## Table of mean nearest-neighbour distance and density for crystals of space group P4mm

Calculations with PBEsol in VASP gave the mean nearest-neighbour distance and density of 8 crystals of space group P4mm, which are collected in the table below. The mean atomic mass was determined from the chemical formula and not from the calculations.

<table>
<tr><th>crystal</th><th>mean nearest-neighbour distance (Å)</th><th>mean atomic mass (u)</th><th>density (g/cm³)</th></tr>
<tr><td>MgZrO3</td><td>2.01</td><td>32.71</td><td>3.907</td></tr>
<tr><td>Ba3ZrTi2S9</td><td>2.57</td><td>59.17</td><td>4.336</td></tr>
<tr><td>BaSnS3</td><td>2.60</td><td>70.44</td><td>4.344</td></tr>
<tr><td>Na2Ag2TeS</td><td>2.81</td><td>70.23</td><td>5.297</td></tr>
<tr><td>EuIn2Ge2</td><td>2.84</td><td>105.37</td><td>6.239</td></tr>
<tr><td>ZnSn2Pb2Te5</td><td>3.00</td><td>135.52</td><td>7.592</td></tr>
<tr><td>GaAuTeSe</td><td>2.68</td><td>118.32</td><td>9.035</td></tr>
<tr><td>Al3CoPtRh</td><td>2.53</td><td>72.98</td><td>9.357</td></tr>
</table>

The density and the mean atomic mass generally rose together: a higher density mostly went with a higher mean atomic mass. One exception was Al3CoPtRh, whose density of 9.357 g/cm³ was higher than the 7.592 g/cm³ of ZnSn2Pb2Te5, while its mean atomic mass, 72.98 u, was lower than that of ZnSn2Pb2Te5, 135.52 u. ZnSn2Pb2Te5 was the less dense of the two even though its atoms were heavier than those of Al3CoPtRh. The reason was that they took up more room, with a volume per atom of 29.641 Å³ against 12.951 Å³. Splitting the table gave a mean density of 4.659 g/cm³ for the 3 crystals that contain sulfur and of 7.226 g/cm³ for the others. The density ranged from 3.907 g/cm³ for MgZrO3 to 9.357 g/cm³ for Al3CoPtRh.